This section reports calculated defect formation energy, maximum atomic spin moment and maximum gap near the Fermi level for 11 point defects in crystals that contain chromium. All values come from PBEsol calculations carried out in Quantum ESPRESSO.

```
crystal	crystal structure	defect	defect formation energy (eV)	max. spin moment of an atom (μB)	max. gap near the Fermi level (eV)
NaCrSe2	R-3m	Na vacancy, cell of 27 atoms	1.925	2.79	0.710
Na3Cr3GeO8	P2/m	H interstitial, cell of 31 atoms	1.439	2.61	0.800
CrClO	–	Cl vacancy, sheet, cell of 23 atoms	2.758	2.60	0.610
CrH12IN4Cl2	C2/m	I-on-Cl antisite, cell of 40 atoms	1.093	2.45	1.989
CrGaO3	R3c	Ga-on-Cr antisite, cell of 40 atoms	0.124	2.38	1.435
CsRbKCrF6	F-43m	Cs-on-Rb antisite, cell of 40 atoms	-0.161	2.35	2.285
CrCuSO	Pm	O vacancy (site 1 of 2), cell of 31 atoms	3.260	2.30	0.439
CrF3	R-3c	F interstitial, cell of 33 atoms	3.514	2.24	0.438
Cr2O3	R-3c	Cr vacancy, cell of 39 atoms	3.602	2.17	0.778
Li2CrO4	Cmcm	O vacancy (2-fold site), cell of 27 atoms	3.262	0.92	1.939
Li3CrO4	Pmn2_1	Li-on-Cr antisite, cell of 32 atoms	5.508	0.51	0.485
```

The maximum atomic spin moment ranges from 0.51 μB for the Li-on-Cr antisite in Li3CrO4 up to 2.79 μB for the Na vacancy in NaCrSe2. As a rule, though not without exceptions, the crystals with a larger maximum atomic spin moment are those with a lower defect formation energy. One departure from the trend involves the Na vacancy in NaCrSe2 and the Cs-on-Rb antisite in CsRbKCrF6. The maximum atomic spin moment is 2.79 μB for the Na vacancy in NaCrSe2 and 2.35 μB for the Cs-on-Rb antisite in CsRbKCrF6, whereas the defect formation energy is 1.925 eV and −0.161 eV respectively, so the defect formation energy of the Na vacancy in NaCrSe2 is higher despite its larger maximum atomic spin moment. Each defect is neutral, and the energies given correspond to exchange of atoms with the pure elements.